## Comparison of density and lattice parameter a across crystals of space group Imm2 that contain phosphorus

The table lists the density and lattice parameter a of 6 crystals of space group Imm2 that contain phosphorus, calculated with revPBE in GPAW. Mean atomic masses are taken from the formulas, not from the calculations.

```
crystal,density (g/cm³),a (Å),mean atomic mass (u)
Ga3SbAsP,4.76,4.1608,72.80
Al3SbAsP,3.41,4.1380,51.43
Al2GaAsP2,3.24,3.9761,43.43
In3SbAsP,5.09,4.4515,95.35
Al3As2P,3.15,4.0244,43.63
AlGaInP3,3.65,4.0209,50.74
```

- No crystal in the table exceeds the lattice parameter a of In3SbAsP, which is 4.4515 Å. None falls below that of Al2GaAsP2, which is 3.9761 Å.
- Where the lattice parameter a is larger, the mean atomic mass is mostly higher too.
- Al3As2P and AlGaInP3 depart from this. Al3As2P has the larger lattice parameter a (4.0244 Å against 4.0209 Å), yet its mean atomic mass is lower (43.63 u against 50.74 u).
- Dividing the table by whether the crystals contain antimony gives 3 crystals with a mean lattice parameter a of 4.2501 Å and a remainder with a mean of 4.0071 Å.

Densities calculated with revPBE are usually slightly low, because the volumes come out slightly larger than measured.